Crystals that contain tin: shear modulus, elastic constant C13, formation energy and effective electron mass

The following table gives shear modulus, elastic constant C13, formation energy and effective electron mass for each of 6 crystals that contain tin, as calculated at the PBE+D3(BJ) level in VASP 6.6.1.

```
crystal  structure  shear modulus (GPa)  C13 (GPa)  formation energy (eV/atom)  electron mass (mₑ)
PtSnS4       P-3m1                29.21       23.1                       -0.48               0.410
SnS2        P6_3mc                23.51       12.3                       -0.53               0.362
Sn2I3Br       P3m1                 7.01        8.9                       -0.86               0.385
SnPbI6          R3                 5.46        7.8                       -0.75               0.875
SnPbBr6         R3                 5.35        6.0                       -0.98               1.211
SnPbCl6         R3                 5.01        6.1                       -1.14               1.396
```

There is a general tendency for the shear modulus to be higher in crystals whose formation energy is higher. Not every pair follows the rule. For SnPbI6 the formation energy is -0.75 eV/atom and for Sn2I3Br it is -0.86 eV/atom, yet the shear modulus of SnPbI6 (5.46 GPa) is lower than that of Sn2I3Br (7.01 GPa). Crystals that contain lead, of which there are 3, show a mean shear modulus of 5.27 GPa, while the other crystals average 19.91 GPa.